A comparison of ionisation energy, electron affinity and minimum direct gap in films that contain oxygen

The table below lists the ionisation energy, electron affinity and minimum direct gap of 7 films that contain oxygen. All values were calculated with PBEsol in GPAW 26.7.0.

| crystal | crystal structure | film | ionisation energy (eV) | electron affinity (eV) | minimum direct gap (eV) |
|---|---|---|---|---|---|
| ZrHfO4(110) | I4_1/a | 3.6 Å | 6.128 | 2.495 | 3.70 |
| Cd5S3O2(110) | – | 10 Å, O at the surface | 5.441 | 4.726 | 0.72 |
| NaHO(010) | P2_1/m | 5.1 Å | 4.229 | 1.703 | 2.54 |
| SrCaO2(11-20) | P-6m2 | 8.5 Å | 2.399 | 1.316 | 1.08 |
| Bi2SO2(101) | I4/mmm | 10.9 Å | 4.581 | 2.978 | 1.60 |
| MgZnO2(110) | P4/mmm | 8.5 Å | 4.576 | 3.311 | 2.67 |
| ZrSiGe2O8(010) | Cmmm | 9.6 Å | 6.923 | 5.231 | 1.69 |

Crystals with a larger electron affinity mostly have a higher ionisation energy as well, although this is a tendency and not a strict rule. MgZnO2(110) and ZrHfO4(110) go against this tendency. MgZnO2(110) has the larger electron affinity of the two (3.311 eV against 2.495 eV), but its ionisation energy (4.576 eV) is lower than that of ZrHfO4(110) (6.128 eV).